### The ionisation energy, band gap and electron affinity of sheets that contain bismuth

We calculated the ionisation energy, band gap and electron affinity of 7 sheets that contain bismuth. The method was PBE+D3(BJ), and the program was PySCF. The results fill the table below.

```
crystal                       form  ionisation energy (eV)  band gap (eV)  electron affinity (eV)
Bi5SbTe9              single layer                    5.27            1.0                     4.3
BiClO                     2 layers                    7.66            2.6                     5.0
Bi2Te3        parallel, Te over Te                    4.32            0.7                     3.6
Bi2Sb4Te6Se3          single layer                    5.09            0.8                     4.3
BiSb3Te4Se2           single layer                    5.02            0.7                     4.3
InBiTeSe2             single layer                    5.28            0.5                     4.8
Bi2Sb2Te5Se               2 layers                    4.92            0.4                     4.5
```

At the top for electron affinity stands BiClO, with 5.0 eV. At the bottom stands Bi2Te3, with 3.6 eV. In most cases, the crystal with the higher ionisation energy also has the larger electron affinity. Bi5SbTe9 and Bi2Sb2Te5Se go against the trend. The ionisation energy is 5.27 eV for Bi5SbTe9 and 4.92 eV for Bi2Sb2Te5Se. But the electron affinity is 4.3 eV for Bi5SbTe9 and 4.5 eV for Bi2Sb2Te5Se, so it is smaller for Bi5SbTe9.